For 7 point defects in crystals that contain arsenic we calculated the distance to the site's neighbours and change in volume per atom with PET-OMat-S in UPET, and the table collects those values.

| crystal | crystal structure | defect | mean distance to neighbours (Å) | change in volume (%) |
|---|---|---|---|---|
| In5As2P3 | Cm | 11.1% Sn | 2.775 | 2.4 |
| In6SbAs2P3 | P31m | Fe-doped, cell of 36 atoms | 2.431 | -1.8 |
| Al7Sb3As4 | R3m | Se-doped, cell of 42 atoms | 2.588 | -1.0 |
| Li7VAs4 | C2/c | Ge-doped, cell of 24 atoms | 2.647 | 0.6 |
| Ga2SbAs | P-4m2 | Ge-doped, cell of 32 atoms | 2.484 | -0.1 |
| GaAlAs2 | R3m | Ni-doped, cell of 28 atoms | 2.357 | -1.3 |
| Al2AsP | Cm | Cd-doped, −3.6% biaxial strain in the (11-20) plane, cell of 36 atoms | 2.537 | 0.8 |

If you sort by distance to the site's neighbours, you'll see that the change in volume per atom mostly goes up along with it, so a larger distance to the site's neighbours tends to come with a larger change in volume per atom. Not every crystal fits, though. Fe-doped In6SbAs2P3 has a distance to the site's neighbours of 2.431 Å against 2.357 Å for Ni-doped GaAlAs2, but its change in volume per atom, at -1.8 %, is smaller than the -1.3 % of Ni-doped GaAlAs2. The 3 crystals that contain antimony have a mean change in volume per atom of -1.0 %, and the rest have one of 0.6 %.